### Substitution energy and density of states near the Fermi level in a set of point defects in crystals that contain tin

The substitution energy and density of states near the Fermi level tabulated here were calculated for 7 point defects in crystals that contain tin. The calculations used r2SCAN+rVV10 and were run in VASP.

\begin{tabular}{lrrrr}
\hline
crystal & crystal structure & defect & substitution energy (eV) & DOS within 0.4 eV of the Fermi level (states/eV per atom) \\
\hline
SnO & P4/nmm & Cd-doped, cell of 32 atoms & 0.62 & 0.04 \\
Sn3Te4 & R-3m & Bi-doped, cell of 28 atoms & 0.07 & 0.46 \\
GeSn6C5 & P3m1 & As-doped, cell of 36 atoms & 0.11 & 0.21 \\
PtSnSe4 & P-3m1 & Ga-doped, cell of 24 atoms & 0.10 & 0.20 \\
NbW2SnS8 & P-6m2 & Te-doped, cell of 36 atoms & 1.34 & 0.21 \\
Ge2SnSb2Te6 & R3m & Cu-doped, cell of 33 atoms & 0.06 & 0.16 \\
GeSn & P3m1 & Pb-doped, cell of 24 atoms & 0.54 & 0.13 \\
\hline
\end{tabular}

Within this set, knowing the substitution energy of a crystal says little about its density of states near the Fermi level. The defects are neutral, and their energies are for atoms exchanged with the pure elements.